The outward shift of the neighbours, maximum shift of a host atom and defect formation energy of point defects in crystals that contain indium

For 14 point defects in crystals that contain indium, the table gives the outward shift of the neighbours, maximum shift of a host atom and defect formation energy. The values come from calculations with PBE, carried out in Quantum ESPRESSO.

```
crystal     crystal structure                                                    defect  mean outward shift of neighbours (Å)  max. shift of a host atom (Å)  defect formation energy (eV)
InAlN2                   P3m1                 N vacancy (site 5 of 6), cell of 35 atoms                                   0.0                          0.579                         1.532
In5Bi                    R-3m                In vacancy (8-fold site), cell of 23 atoms                                  -0.3                          0.475                         0.430
AlIn3P4                  Pmm2                P vacancy (next to 4 In), cell of 31 atoms                                  -0.3                          0.406                         2.449
Al5GaIn2N8               P3m1                 N vacancy (site 8 of 8), cell of 47 atoms                                   0.1                          0.313                         4.372
YSc6InN8                 Cmmm       N vacancy (next to 1 In and 5 Sc), cell of 31 atoms                                   0.1                          0.299                         2.694
In2SN                    R-3m                         S-on-N antisite, cell of 28 atoms                                   0.2                          0.227                        -1.024
YSc2InN4                 C2/m  N vacancy (next to 2 In, 3 Sc and 1 Y), cell of 31 atoms                                   0.1                          0.164                         2.190
GaIn5P6                  P3m1         Ga-on-In antisite (site 3 of 5), cell of 36 atoms                                  -0.1                          0.160                        -0.291
In2AsP                  P-4m2                        P-on-In antisite, cell of 32 atoms                                  -0.1                          0.160                         2.007
GaIn3N4                    Pm         In-on-Ga antisite (site 2 of 2), cell of 32 atoms                                   0.2                          0.156                         0.981
AlGa2InO6                  R3         In-on-Ga antisite (site 2 of 2), cell of 40 atoms                                   0.1                          0.139                         1.275
InP               zinc blende                        P-on-In antisite, cell of 32 atoms                                  -0.1                          0.125                         2.678
GaInAsP                   R3m                       As-on-In antisite, cell of 28 atoms                                   0.0                          0.081                         1.694
ScInN2                   Amm2         Sc-on-In antisite (site 2 of 3), cell of 24 atoms                                  -0.1                          0.075                        -4.631
```

No clear trend links the maximum shift of a host atom to the defect formation energy here. The defects are taken as neutral. Any atom added or removed is exchanged with its pure element.